Calculated mean nearest-neighbour distance and surface energy of films with (11-20) faces

Here you find 8 films with (11-20) faces with their mean nearest-neighbour distance and surface energy, each calculated with SevenNet-l3i5 in SevenNet.

| crystal | crystal structure | film | mean nearest-neighbour distance (Å) | surface energy (J/m²) |
|---|---|---|---|---|
| CoRuSi2Sb2(11-20) | R3m | 4.2 Å | 2.3565 | 0.74 |
| KTiS2(11-20) | R-3m | 3.7 Å | 2.6161 | 0.16 |
| Co4Ni2Rh(11-20) | R3m | 3.8 Å | 2.3206 | 2.28 |
| TaNbC2(11-20) | R-3m | 7.8 Å | 2.1714 | 2.52 |
| SrAlGe(11-20) | P-6m2 | 8.6 Å | 2.7790 | 0.64 |
| HgZnTe2(11-20) | R3m | 9.1 Å | 2.6841 | 0.11 |
| CaCd2P2(11-20) | P-3m1 | 8.5 Å | 2.6618 | 0.61 |
| Cu(11-20) | hcp | 5.1 Å | 2.4638 | 1.55 |

Sort the table by mean nearest-neighbour distance, and the surface energy mostly decreases along it. SrAlGe(11-20) and KTiS2(11-20) go against the tendency. The mean nearest-neighbour distance of SrAlGe(11-20) is larger (2.7790 Å, compared with 2.6161 Å), and still its surface energy is higher: 0.64 J/m² compared with 0.16 J/m². SrAlGe(11-20) has the largest mean nearest-neighbour distance in the table, 2.7790 Å, and TaNbC2(11-20) has the smallest, 2.1714 Å.